Below are lattice parameter c, Poisson's ratio and elastic constant C13 of 8 crystals of the CdI2 type, all computed with vdW-DF-cx using SIESTA.

```
crystal  c (Å)  Poisson's ratio  C13 (GPa)
HfTe2    6.675            0.220         18
HfS2     5.833            0.203          7
PtSe2    5.105            0.265         41
SnSe2    5.906            0.288         24
PtTe2    5.273            0.288         47
ZrSe2    6.072            0.204         13
HfSe2    6.076            0.192         10
GeSe2    5.852            0.301         32
```

Crystals whose elastic constant C13 is higher tend to have a higher Poisson's ratio as well. This does not hold for PtSe2 and SnSe2. Although PtSe2 has the higher elastic constant C13 (41 GPa against 24 GPa), its Poisson's ratio of 0.265 is lower than the 0.288 of SnSe2.